**A table of minimum direct gaps for crystals that contain aluminium**

We calculated the minimum direct gaps of 10 crystals that contain aluminium with mTASK, using VASP, and list them in the table. The crystal structures had been relaxed beforehand with a different method, r2SCAN. The column with the mean atomic mass comes from the formula of each crystal, not from the calculations.

| crystal | mean atomic mass (u) | minimum direct gap (eV) |
|---|---|---|
| AlP (zinc blende) | 28.98 | 5.1 |
| AlInO3 (R32) | 37.96 | 4.7 |
| Al3InAs4 (Pmm2) | 61.93 | 2.5 |
| AlGa2Sb2P (P3m1) | 73.49 | 1.6 |
| Mg2AlCuS4 (I-42m) | 33.42 | 3.6 |
| LiHfAlPd (F-43m) | 79.71 | 1.8 |
| AlN (P4_2/mnm) | 20.49 | 5.8 |
| Al2SeS2 (Imm2) | 39.41 | 2.8 |
| Al3InAs4 (P-43m) | 61.93 | 2.5 |
| Ca2TaAlO6 (Fm-3m) | 38.41 | 4.9 |

The largest minimum direct gap belongs to AlN (5.8 eV) and the smallest to AlGa2Sb2P (1.6 eV). On the whole, the minimum direct gap is smaller where the mean atomic mass is higher, although the rule is not strict. Not every pair fits, however. Compared with Mg2AlCuS4, Ca2TaAlO6 has the higher mean atomic mass, 38.41 u against 33.42 u, and still its minimum direct gap of 4.9 eV is larger than the 3.6 eV of Mg2AlCuS4.